In this exercise we examine 11 crystals that contain sulfur. The table reports their density, volume per atom, band gap and effective hole mass, each calculated with PBE+D3(BJ) as implemented in VASP 6.6.1.

```
crystal             density (g/cm³)  volume per atom (Å³)  band gap (eV)  hole mass (mₑ)
Bi4Sb4Te6SeS5 (Pm)             6.79                  28.5          0.365             0.2
Sb4S4I3Br (Pm)                 5.28                  28.2          1.462             1.1
SbAsTe2S (R3m)                 6.07                  26.5          0.310             0.1
Sn2Se3S (Cm)                   5.64                  24.8          0.514             0.6
ZrSn2S6 (C2/m)                 4.27                  22.5          0.461             0.5
PtSn3Se2S6 (Cm)                5.66                  22.0          0.614             0.6
Zr4Hf3SnS16 (C2/m)             4.85                  21.9          0.430             0.6
Cu2WS4 (I-42m)                 5.11                  20.4          1.396             0.9
GaInS3 (R3c)                   4.65                  20.0          0.370             0.6
W3MoTeS7 (Cm)                  7.53                  18.4          0.855             0.8
Mo3Se2S4 (P1)                  5.86                  18.1          0.761             0.8
```

A general tendency may be observed here: the larger the band gap, the larger, as a rule, the effective hole mass. The tendency does not hold in every case. Compare ZrSn2S6 and GaInS3: the former has the larger band gap (0.461 eV against 0.370 eV), but its effective hole mass is smaller (0.5 mₑ against 0.6 mₑ). If we separate the 3 crystals that contain tellurium from the rest, we find a mean effective hole mass of 0.4 mₑ for them and of 0.7 mₑ for the others. These calculations say nothing about whether all of the crystals can be made. Some are purely hypothetical and exist only on paper.